The table lists the density, formation energy, effective hole mass and volume per atom of 9 crystals of space group P-4m2. All values were calculated with AM05 in SIESTA.

```json
[
  {"crystal": "Cd2SeS", "density (g/cm³)": 5.3, "formation energy (eV/atom)": -0.6035, "hole mass (mₑ)": 0.24, "volume per atom (Å³)": 26.3},
  {"crystal": "Al2GaInSb4", "density (g/cm³)": 4.9, "formation energy (eV/atom)": -0.1046, "hole mass (mₑ)": 0.09, "volume per atom (Å³)": 30.9},
  {"crystal": "KMgScN2", "density (g/cm³)": 2.4, "formation energy (eV/atom)": -0.9606, "hole mass (mₑ)": 1.64, "volume per atom (Å³)": 19.1},
  {"crystal": "Al2GaInP4", "density (g/cm³)": 3.4, "formation energy (eV/atom)": -0.4042, "hole mass (mₑ)": 0.26, "volume per atom (Å³)": 21.9},
  {"crystal": "GaBN2", "density (g/cm³)": 5.3, "formation energy (eV/atom)": -0.7841, "hole mass (mₑ)": 0.55, "volume per atom (Å³)": 8.4},
  {"crystal": "NaLiHgTe2", "density (g/cm³)": 5.4, "formation energy (eV/atom)": -0.5776, "hole mass (mₑ)": 0.22, "volume per atom (Å³)": 30.1},
  {"crystal": "ZnCdSe2", "density (g/cm³)": 5.4, "formation energy (eV/atom)": -0.5663, "hole mass (mₑ)": 0.19, "volume per atom (Å³)": 25.8},
  {"crystal": "YGaN2", "density (g/cm³)": 5.3, "formation energy (eV/atom)": -0.9675, "hole mass (mₑ)": 1.38, "volume per atom (Å³)": 14.7},
  {"crystal": "Be2TeS", "density (g/cm³)": 4.1, "formation energy (eV/atom)": -0.5152, "hole mass (mₑ)": 0.32, "volume per atom (Å³)": 17.8}
]
```

The effective hole mass and the volume per atom tend to move in opposite directions. A crystal with a larger effective hole mass usually has a smaller volume per atom. An exception is KMgScN2. Its effective hole mass is larger than that of GaBN2, at 1.64 mₑ against 0.55 mₑ. Its volume per atom is larger, though, at 19.1 Å³ against 8.4 Å³.